**Results for crystals that contain phosphorus: minimum optical phonon frequency, mean nearest-neighbour distance and maximum zone-centre phonon frequency without LO shift**

In VASP 6.6.1, we ran PBE calculations on 15 crystals that contain phosphorus. The table holds the resulting minimum optical phonon frequency, mean nearest-neighbour distance and maximum zone-centre phonon frequency without LO shift.

| crystal | structure | min. optical phonon at Γ (cm⁻¹) | mean nearest-neighbour distance (Å) | max. phonon at Γ, no LO shift (cm⁻¹) |
|---|---|---|---|---|
| BaNa2MgP2O8 | P-3 | 78 | 1.805 | 1069 |
| B4P3N | R3m | 174 | 1.822 | 960 |
| Si2P2O | Cmc2_1 | 102 | 1.896 | 866 |
| Al2In4As3P3 | P3m1 | 33 | 2.523 | 414 |
| Al3BiSbP | P3m1 | 38 | 2.552 | 402 |
| TaVP2 | Imm2 | 173 | 2.443 | 397 |
| Al6SbAs3P2 | Cm | 73 | 2.443 | 397 |
| Ca3PF3 | Pm-3m | -146 | 2.651 | 390 |
| Mo2AsP | Pmn2_1 | 135 | 2.488 | 383 |
| MgAuP | Pnma | -33 | 2.540 | 323 |
| ZnInNiP | P3m1 | 44 | 2.384 | 318 |
| GaIn3P4 | P-43m | 66 | 2.477 | 317 |
| K2Mg2SbP | P3m1 | 22 | 2.926 | 305 |
| Ga4Sb3P | P-43m | 61 | 2.542 | 289 |
| Y2Pt2SbP | R3m | 30 | 2.730 | 211 |

As a tendency, a crystal with a higher minimum optical phonon frequency has a smaller mean nearest-neighbour distance. Not every pair fits. Take Mo2AsP (minimum optical phonon frequency 135 cm⁻¹, mean nearest-neighbour distance 2.488 Å) and ZnInNiP (minimum optical phonon frequency 44 cm⁻¹, mean nearest-neighbour distance 2.384 Å): Mo2AsP has the higher minimum optical phonon frequency, yet its mean nearest-neighbour distance is larger.

Compare B4P3N and TaVP2. Their minimum optical phonon frequency is almost equal, at 174 cm⁻¹ and 173 cm⁻¹, while the mean nearest-neighbour distance is 1.822 Å for B4P3N and 2.443 Å for TaVP2. With 2.926 Å, the mean nearest-neighbour distance of K2Mg2SbP is the largest in this table. The mean nearest-neighbour distance of BaNa2MgP2O8, 1.805 Å, is the smallest. A negative entry in this table is not a true negative frequency but an imaginary one. Its presence shows that the structure is not stable in this form.